I calculated the minimum optical phonon frequency and volume per atom of 15 crystals of three elements with PET-OMAD-S, using UPET, and collected the results in the table below.

\begin{tabular}{lrrr}
\hline
crystal & structure & min. optical phonon at Γ (cm⁻¹) & volume per atom (Å³) \\
\hline
Na2Cd3Te4 & P-43m & 36.0 & 33.603 \\
Ga6AsP5 & Cm & 66.1 & 20.511 \\
GaIn2Se3 & P-3m1 & 62.3 & 23.275 \\
TaNbRu2 & Heusler & 133.1 & 15.458 \\
Ba2PI & R-3m & 53.2 & 39.011 \\
W3MoSi8 & P2/m & 144.2 & 13.350 \\
In4SbP3 & R3m & 25.4 & 27.464 \\
Nb2SiC & R-3m & 150.4 & 13.893 \\
ZnPd2Bi & Heusler & 79.2 & 17.212 \\
Zr2SiGe & Immm & 96.8 & 18.048 \\
LiCu2Ge & Heusler & 115.8 & 12.218 \\
Al2Cu5Pt & R-3m & 59.7 & 12.466 \\
WMoC2 & P-3m1 & 165.5 & 10.316 \\
CaClF & half-Heusler & 122.1 & 19.138 \\
SrSiSb & R3 & -60.4 & 29.195 \\
\hline
\end{tabular}

In this table Ba2PI reaches the largest volume per atom, 39.011 Å³, while WMoC2 has the smallest volume per atom, 10.316 Å³. On the whole, a higher minimum optical phonon frequency goes with a smaller volume per atom in this table. CaClF has a higher minimum optical phonon frequency than Al2Cu5Pt (122.1 cm⁻¹ against 59.7 cm⁻¹), yet its volume per atom is larger (19.138 Å³ against 12.466 Å³). I see the same kind of exception for Nb2SiC and LiCu2Ge. With 150.4 cm⁻¹, Nb2SiC has a higher minimum optical phonon frequency than LiCu2Ge with 115.8 cm⁻¹, but its volume per atom of 13.893 Å³ is larger than the 12.218 Å³ of LiCu2Ge. Averaged over the 3 crystals that contain phosphorus, the volume per atom is 28.995 Å³. For the rest it is 18.181 Å³. In this table, a negative frequency stands for an imaginary one. An imaginary frequency means that the structure is not stable in this form.